### Effective electron mass and band gap for a set of crystals that contain nitrogen

Here we look at 6 crystals that contain nitrogen. Their effective electron mass and band gap were calculated in GPAW 26.7.0 with r2SCAN, and the table below shows the results. The structures entering these calculations come from an earlier relaxation with PBE. Only the mean atomic mass stands apart here, as it is obtained from the formula and not from the calculations.

| crystal | mean atomic mass (u) | electron mass (mₑ) | band gap (eV) |
|---|---|---|---|
| MgGeN2 (P3m1) | 31.2 | 0.1 | 0.4 |
| YSc2N3 (P-3m1) | 36.8 | 0.2 | 0.4 |
| YScAlN3 (P3m1) | 33.8 | 0.3 | 0.8 |
| YAlN2 (P3m1) | 36.0 | 0.3 | 2.4 |
| Ti2N2O (Cmc2_1) | 27.9 | 0.9 | 2.4 |
| YBe2N2Cl (P-6m2) | 28.4 | 1.1 | 1.5 |

There is a general tendency in the table for the band gap to increase as the effective electron mass increases. Contrary to this tendency, YBe2N2Cl has a larger effective electron mass than YAlN2 (1.1 mₑ against 0.3 mₑ), while its band gap is smaller (1.5 eV against 2.4 eV).